### Calculated maximum shift of a host atom, defect formation energy and outward shift of the neighbours of point defects in crystals that contain selenium

For 8 point defects in crystals that contain selenium we calculated the maximum shift of a host atom, defect formation energy and outward shift of the neighbours with LDA, using GPAW, and collected the results in the table below.

| crystal | crystal structure | defect | max. shift of a host atom (Å) | defect formation energy (eV) | mean outward shift of neighbours (Å) |
|---|---|---|---|---|---|
| Ti2Ge2SeS | P4mm | Ge-on-Ti antisite (next to 4 Ge, 1 S and 4 Se), cell of 24 atoms | 0.132 | 3.669 | 0.05 |
| Zr2Ge2SeS | P4mm | Se vacancy, cell of 23 atoms | 0.060 | 3.529 | -0.01 |
| HfSeS | – | Se vacancy, sheet, cell of 35 atoms | 0.355 | 2.842 | 0.35 |
| LiAlSe2 | R-3m | Al vacancy, cell of 27 atoms | 0.081 | 4.582 | 0.08 |
| Pt3Se5S | – | Pt vacancy (next to 2 S and 4 Se), sheet, cell of 26 atoms | 2.141 | 3.046 | -0.31 |
| ZnCdSe2 | P-4m2 | Cd vacancy, cell of 31 atoms | 0.271 | 3.046 | -0.25 |
| As2Se3 | – | As vacancy (6-fold site), sheet, cell of 29 atoms | 0.864 | 2.266 | -0.15 |
| GaCu2BSe4 | I-4 | Ga-on-B antisite, cell of 32 atoms | 0.297 | -0.897 | 0.29 |

The defect formation energy ranges from -0.897 eV for the Ga-on-B antisite in GaCu2BSe4 to 4.582 eV for the Al vacancy in LiAlSe2. Across the table, a higher defect formation energy tends to go with a smaller maximum shift of a host atom. Compare the Pt vacancy in Pt3Se5S with the Ga-on-B antisite in GaCu2BSe4. Although the Pt vacancy in Pt3Se5S has the higher defect formation energy (3.046 eV, against -0.897 eV), its maximum shift of a host atom of 2.141 Å is larger than the 0.297 Å of the Ga-on-B antisite in GaCu2BSe4.

Each defect is neutral. Its energy is for atoms taken from or returned to the pure elements.